Table of electron affinity and band gap for a set of films with (100) faces

This table brings together the electron affinity and band gap of 15 films with (100) faces. The numbers come from calculations with PBEsol in Quantum ESPRESSO.

| crystal | crystal structure | film | electron affinity (eV) | band gap (eV) |
|---|---|---|---|---|
| BaPbO3(100) | I4/mcm | 12.0 Å | 5.8 | 0.2 |
| Ga5P4N(100) | Imm2 | 5.6 Å | 4.8 | 0.5 |
| Cs2S3(100) | Cmc2_1 | 11.4 Å | 2.8 | 1.5 |
| ScNbO4(100) | Pmn2_1 | 5.1 Å | 3.5 | 3.2 |
| Al2O3(100) | C2/m | 5.8 Å | 2.8 | 4.2 |
| In3AsN2(100) | Imm2 | 7.5 Å | 4.4 | 0.6 |
| ZnSn2O3(100) | C2/m | 13.3 Å | 3.1 | 1.7 |
| Al2GaAs2P(100) | Imm2 | 5.9 Å | 5.1 | 0.2 |
| Li2VAlO4(100) | Pmmn | 8.1 Å | 2.4 | 0.2 |
| GaIn4P5(100) | Imm2 | 8.2 Å | 4.0 | 1.2 |
| AlIn2As3(100) | I-4m2 | 6.3 Å | 4.8 | 0.2 |
| SiGeO4(100) | Cmmm | 6.1 Å | 4.9 | 3.3 |
| BaCdAsF(100) | P4/nmm | 8.8 Å | 2.6 | 1.0 |
| Sc3InN4(100) | I4/mmm | 9.0 Å | 2.8 | 1.3 |
| LaZnSbO(100) | P4/nmm | 8.4 Å | 2.5 | 0.5 |

Across this set, knowing the band gap of a crystal says little about its electron affinity. The 4 crystals that contain arsenic have a mean band gap of 0.5 eV, compared with 1.6 eV for the rest.